Comparison of sheets that contain oxygen by mean nearest-neighbour distance, energy above the bulk and layer spacing

Below are 9 sheets that contain oxygen with their mean nearest-neighbour distance, energy above the bulk and layer spacing, each calculated in MACE using MACE-MPA-0+D3(BJ).

| crystal | form | mean nearest-neighbour distance (Å) | energy above the bulk (J/m²) | layer spacing (Å) |
|---|---|---|---|---|
| PtO2 | 5 layers | 2.0498 | 0.8 | 4.333 |
| VAsO5 | 2 layers | 1.7285 | 0.3 | 5.145 |
| SnPbO2 | 3 layers | 2.2786 | 0.5 | 5.377 |
| CdBiClO2 | 2 layers | 2.2481 | 0.9 | 5.920 |
| Bi2BrClO2 | 2 layers | 2.5949 | 0.3 | 7.659 |
| TiZnCl2O2 | 3 layers | 2.1012 | 0.2 | 8.305 |
| LuScBr2O2 | 2 layers | 2.4242 | 0.4 | 8.358 |
| K2Pb3C3O9F2 | 2 layers | 1.7165 | 0.4 | 11.857 |
| LaBiS2O | 2 layers | 2.5127 | 0.8 | 13.771 |

- The highest energy above the bulk belongs to CdBiClO2 (0.9 J/m²), the lowest to TiZnCl2O2 (0.2 J/m²).
- No clear trend links energy above the bulk to mean nearest-neighbour distance in this table.
- Of the crystals listed, 3 contain bismuth. Their mean energy above the bulk is 0.7 J/m², that of the others 0.4 J/m².